**The density and volume per atom of crystals that contain tin**

We calculated the density and volume per atom of 15 crystals that contain tin with r2SCAN+D3(BJ) in VASP, and the results are listed below. We did not calculate the mean atomic mass. It is simply worked out from the chemical formula.

| crystal | density (g/cm³) | mean atomic mass (u) | volume per atom (Å³) |
|---|---|---|---|
| SnSb7 (R3m) | 6.673 | 121.4 | 30.206 |
| CuAg2Sn (Pm) | 9.755 | 99.5 | 16.937 |
| PtSn2Se5S (Cm) | 6.449 | 95.5 | 24.589 |
| TaSn3Se8 (P2/m) | 6.266 | 97.4 | 25.811 |
| TaWSn2S8 (Pmm2) | 5.571 | 71.6 | 21.328 |
| Sn2SeS3 (P-3m1) | 4.790 | 68.8 | 23.836 |
| Sn2TeSe3 (P-3m1) | 6.000 | 100.3 | 27.767 |
| HfSn4Se10 (P-3m1) | 6.126 | 96.2 | 26.079 |
| NbSnS4 (C2/m) | 4.328 | 56.6 | 21.732 |
| ZnSnO2 (P2_1/m) | 6.086 | 54.0 | 14.740 |
| In2CdSnO6 (P-3m1) | 6.935 | 55.7 | 13.332 |
| Ti2Sn2Se3S5 (Pm) | 4.497 | 60.9 | 22.473 |
| Sn2TeSe2S (Pm) | 5.633 | 92.5 | 27.271 |
| HfSnSe2S2 (P2/m) | 5.863 | 86.5 | 24.510 |
| HfSnSeS3 (P3m1) | 5.582 | 78.7 | 23.420 |

On the whole, crystals with a larger volume per atom also have a higher mean atomic mass, though not every pair follows this. Not all crystals follow this pattern. The volume per atom is larger for Sn2SeS3 (23.836 Å³) than for CuAg2Sn (16.937 Å³), whereas the mean atomic mass of Sn2SeS3 (68.8 u) is lower than that of CuAg2Sn (99.5 u).

Keep in mind that these calculations say nothing about whether every crystal here can be made, and some are known only on paper.